# Effective electron mass, minimum direct gap and effective hole mass in crystals of three elements

The following table contains calculated effective electron mass, minimum direct gap and effective hole mass for 10 crystals of three elements. The calculations used LDA as implemented in Quantum ESPRESSO. Structural relaxation preceded these calculations and was performed with PBE. The mean atomic mass given in the table derives from the formula alone.

```json
[
  {"crystal": "LiAlF4", "structure": "R-3m", "electron mass (mₑ)": 0.57, "mean atomic mass (u)": 18.3, "minimum direct gap (eV)": 6.54, "hole mass (mₑ)": 2.4},
  {"crystal": "TiSiC2", "structure": "P3m1", "electron mass (mₑ)": 0.86, "mean atomic mass (u)": 25.0, "minimum direct gap (eV)": 0.97, "hole mass (mₑ)": 0.8},
  {"crystal": "GaAlN2", "structure": "Pmn2_1", "electron mass (mₑ)": 0.25, "mean atomic mass (u)": 31.2, "minimum direct gap (eV)": 2.78, "hole mass (mₑ)": 0.6},
  {"crystal": "ZrSiC2", "structure": "R3m", "electron mass (mₑ)": 0.49, "mean atomic mass (u)": 35.8, "minimum direct gap (eV)": 0.98, "hole mass (mₑ)": 0.8},
  {"crystal": "Na2WO4", "structure": "spinel", "electron mass (mₑ)": 0.53, "mean atomic mass (u)": 42.0, "minimum direct gap (eV)": 4.70, "hole mass (mₑ)": 4.2},
  {"crystal": "LiTlF4", "structure": "R-3m", "electron mass (mₑ)": 0.61, "mean atomic mass (u)": 47.9, "minimum direct gap (eV)": 2.69, "hole mass (mₑ)": 4.3},
  {"crystal": "Be2HgS3", "structure": "P6_3mc", "electron mass (mₑ)": 0.21, "mean atomic mass (u)": 52.5, "minimum direct gap (eV)": 0.87, "hole mass (mₑ)": 0.5},
  {"crystal": "CaPbF4", "structure": "R-3m", "electron mass (mₑ)": 0.85, "mean atomic mass (u)": 53.9, "minimum direct gap (eV)": 4.67, "hole mass (mₑ)": 4.5},
  {"crystal": "Zn4TeSe3", "structure": "P-43m", "electron mass (mₑ)": 0.06, "mean atomic mass (u)": 78.3, "minimum direct gap (eV)": 0.70, "hole mass (mₑ)": 0.2},
  {"crystal": "HfPtGe", "structure": "half-Heusler", "electron mass (mₑ)": 0.21, "mean atomic mass (u)": 148.7, "minimum direct gap (eV)": 0.92, "hole mass (mₑ)": 0.3}
]
```

Of the crystals listed, CaPbF4 has the largest effective hole mass (4.5 mₑ) and Zn4TeSe3 the smallest (0.2 mₑ). The effective electron mass and the effective hole mass tend to increase together across the table. Although TiSiC2 has a larger effective electron mass than Na2WO4 (0.86 mₑ and 0.53 mₑ), its effective hole mass of 0.8 mₑ is smaller than the 4.2 mₑ of Na2WO4. Although their effective electron mass is almost equal, 0.86 mₑ for TiSiC2 and 0.85 mₑ for CaPbF4, the two differ clearly in effective hole mass: 0.8 mₑ against 4.5 mₑ. The 3 crystals that contain fluorine have a mean effective hole mass of 3.7 mₑ, the others a mean of 1.1 mₑ.